# Lattice parameter a and shear modulus in crystals of space group R3 that contain oxygen

For 18 crystals of space group R3 that contain oxygen, the lattice parameter a and shear modulus given below were obtained from SevenNet-0+D3(BJ) calculations performed in SevenNet 0.13.0. The mean atomic mass is not a result of the calculations but follows directly from the chemical formula.

| crystal | a (Å) | mean atomic mass (u) | shear modulus (GPa) |
|---|---|---|---|
| Zn2SiSnO6 | 5.1172 | 37.4 | 40.88 |
| KLiBi2O6 | 5.7341 | 56.0 | 46.94 |
| MgZnSn2O6 | 5.3200 | 42.3 | 55.54 |
| Na2TaNbO6 | 5.5149 | 41.6 | 56.43 |
| MgHf2ZnO6 | 5.3222 | 54.3 | 59.57 |
| Sc3BiO6 | 5.5258 | 44.0 | 59.72 |
| ScGa2BiO6 | 5.3781 | 48.9 | 62.09 |
| AlIn3O6 | 5.3691 | 46.7 | 66.16 |
| LaYAlGaO6 | 5.4233 | 42.1 | 66.70 |
| AlGaIn2O6 | 5.2009 | 42.2 | 71.75 |
| Mg2GeSnO6 | 5.1582 | 33.6 | 75.93 |
| Lu2AlGaO6 | 5.2681 | 54.3 | 80.78 |
| Mg2SiSnO6 | 5.0714 | 29.1 | 83.85 |
| Sc3AlO6 | 5.2026 | 25.8 | 85.56 |
| ScAlGa2O6 | 5.0343 | 30.7 | 85.65 |
| Mg2HfSiO6 | 5.0690 | 35.1 | 86.78 |
| ScAl2GaO6 | 4.9827 | 26.5 | 100.91 |
| Al3InO6 | 4.9712 | 29.2 | 101.39 |

Across the table, shear modulus and lattice parameter a tend to run in opposite directions: crystals with a higher shear modulus mostly have a smaller lattice parameter a. Comparing LaYAlGaO6 with Zn2SiSnO6 gives a counterexample. The shear modulus of LaYAlGaO6 (66.70 GPa) exceeds that of Zn2SiSnO6 (40.88 GPa), while the lattice parameter a of LaYAlGaO6 (5.4233 Å) is larger than that of Zn2SiSnO6 (5.1172 Å). The lowest shear modulus in the table is that of Zn2SiSnO6 (40.88 GPa), and the highest shear modulus is that of Al3InO6 (101.39 GPa).